Computed effective hole mass, formation energy and volume per atom of selected crystals that contain strontium

The effective hole mass, formation energy and volume per atom given here for 8 crystals that contain strontium are calculated values (rVV10, the unnamed code). Values of the mean atomic mass were obtained from the formula, not from the calculations.

| crystal | structure | hole mass (mₑ) | formation energy (eV/atom) | volume per atom (Å³) | mean atomic mass (u) |
|---|---|---|---|---|---|
| Sr2GeSnF8 | P4mm | 5.34 | −3.191 | 15.41 | 43 |
| Sr3PbO4 | Amm2 | 0.22 | −2.550 | 17.74 | 67 |
| Sr3PbO4 | I4mm | 0.48 | −2.339 | 17.96 | 67 |
| SrSnO2 | Cmc2_1 | 0.46 | −2.152 | 17.55 | 60 |
| SrSnO2 | P4mm | 0.70 | −2.108 | 17.75 | 60 |
| SrPbO2 | Pmc2_1 | 0.30 | −2.104 | 18.09 | 82 |
| SrSnBr4 | P4/nmm | 1.04 | −1.613 | 31.80 | 88 |
| SrPb3O4 | I4mm | 1.59 | −1.597 | 19.90 | 97 |

The largest effective hole mass in the table is found for Sr2GeSnF8, with 5.34 mₑ. The smallest effective hole mass is that of Sr3PbO4 (Amm2), with 0.22 mₑ. The data give no indication of a systematic dependence of the formation energy on the effective hole mass.